Crystals of space group R3m, with elastic constant C12 and shear modulus

Listed: elastic constant C12 and shear modulus of 20 crystals of space group R3m, computed with PET-OMAD-S in UPET 0.3.1.

```
crystal     C12 (GPa)  shear modulus (GPa)
Mg2AsI           31.6                    9
ZnCuSe2          57.3                   16
SnPbTeSe         21.1                   17
TlBiTeSe         21.8                   18
Zn4HgTe5         32.6                   19
LaZnGaPt        104.1                   20
Zn7CdTe8         33.0                   21
AlIn4Sb4As       31.7                   23
Ga8Bi2SbP5       43.2                   28
Zn4CdSeS4        52.2                   28
Si3Ge5Sn2        40.6                   31
Mg4SnTe4Se       29.1                   31
HfGeSnC          63.7                   40
Li3Zr2Ir3B      128.8                   48
Si6SnC           66.2                   51
ZnGeSeC          50.8                   59
NbVPC           122.5                   93
ZrVWC2          113.2                  108
ZrHf2N4         133.8                  122
ZrHfAl4C5       128.0                  126
```

- Of all entries, ZrHf2N4 has the highest elastic constant C12 (133.8 GPa) and SnPbTeSe the lowest (21.1 GPa).
- Where the elastic constant C12 is higher, the shear modulus is usually higher as well.
- The trend is not followed by ZnCuSe2 and Mg4SnTe4Se. The elastic constant C12 of ZnCuSe2 is higher (57.3 GPa, against 29.1 GPa for Mg4SnTe4Se), while the shear modulus of ZnCuSe2, at 16 GPa, is lower than the 31 GPa of Mg4SnTe4Se.
- A further exception is found for LaZnGaPt and Si3Ge5Sn2: LaZnGaPt has the higher elastic constant C12 (104.1 GPa against 40.6 GPa), yet its shear modulus is lower than that of Si3Ge5Sn2 (20 GPa against 31 GPa).
- The mean elastic constant C12 is 126.0 GPa for the 4 crystals that contain zirconium and 50.1 GPa for all others.
- A close match in elastic constant C12 is found for Li3Zr2Ir3B and ZrHfAl4C5, at 128.8 GPa and 128.0 GPa. In shear modulus they are clearly apart, at 48 GPa and 126 GPa.